For 8 sheets that contain nitrogen, we calculated the mean nearest-neighbour distance and band gap with PBE in VASP, and the results are collected in the table below.

```
crystal  mean nearest-neighbour distance (Å)  band gap (eV)
TaBrN                                   2.29          0.000
WNCl                                    2.20          0.000
VBrN                                    2.17          0.000
WIN                                     2.33          0.000
NbBrN                                   2.29          0.000
TiBrN                                   2.21          0.591
Zn2IN                                   2.16          0.706
AsN                                     1.90          1.909
```

WIN shows the largest mean nearest-neighbour distance in the set, 2.33 Å, and AsN the smallest, 1.90 Å. Crystals with a larger band gap tend to have a smaller mean nearest-neighbour distance. For TiBrN and VBrN, the trend does not hold: the band gap is 0.591 eV for TiBrN and 0.000 eV for VBrN, whereas the mean nearest-neighbour distance is 2.21 Å and 2.17 Å, respectively, so the mean nearest-neighbour distance of TiBrN is larger.